Worked example: the electron affinity, band gap and ionisation energy of films that contain indium

In this example we consider 6 films that contain indium. For each of them the electron affinity, band gap and ionisation energy were calculated at the r2SCAN+rVV10 level using VASP, and the results are collected in the following table. The geometry of each crystal was fixed in advance by a relaxation with LDA.

```json
[
  {"crystal": "InAs(110)", "crystal structure": "zinc blende", "film": "10.7 Å", "electron affinity (eV)": 4.1, "band gap (eV)": 1.0, "ionisation energy (eV)": 5.10},
  {"crystal": "In2SbAs(110)", "crystal structure": "–", "film": "9 Å, As at the surface", "electron affinity (eV)": 4.0, "band gap (eV)": 0.9, "ionisation energy (eV)": 4.95},
  {"crystal": "In2SbP(110)", "crystal structure": "–", "film": "9 Å, P at the surface", "electron affinity (eV)": 4.3, "band gap (eV)": 0.8, "ionisation energy (eV)": 5.06},
  {"crystal": "InTlSe2(101)", "crystal structure": "I4/mcm", "film": "5.1 Å", "electron affinity (eV)": 3.4, "band gap (eV)": 2.1, "ionisation energy (eV)": 5.49},
  {"crystal": "InSb(110)", "crystal structure": "–", "film": "9 Å, Sb at the surface", "electron affinity (eV)": 3.8, "band gap (eV)": 0.9, "ionisation energy (eV)": 4.77},
  {"crystal": "InBP2(11-20)", "crystal structure": "R3m", "film": "3.6 Å", "electron affinity (eV)": 4.1, "band gap (eV)": 1.4, "ionisation energy (eV)": 5.56}
]
```

Of the crystals in the table, InTlSe2(101) has the largest band gap, 2.1 eV, and In2SbP(110) has the smallest, 0.8 eV. In most cases, a crystal whose band gap is larger also has an ionisation energy that is higher. Not every crystal fits this picture. For InSb(110) the band gap is 0.9 eV, which is larger than the 0.8 eV of In2SbP(110), but for In2SbP(110) the ionisation energy is 5.06 eV, and that of InSb(110), 4.77 eV, is lower. Averaged over the 3 crystals that contain antimony, the band gap comes to 0.9 eV, compared with 1.5 eV for the others.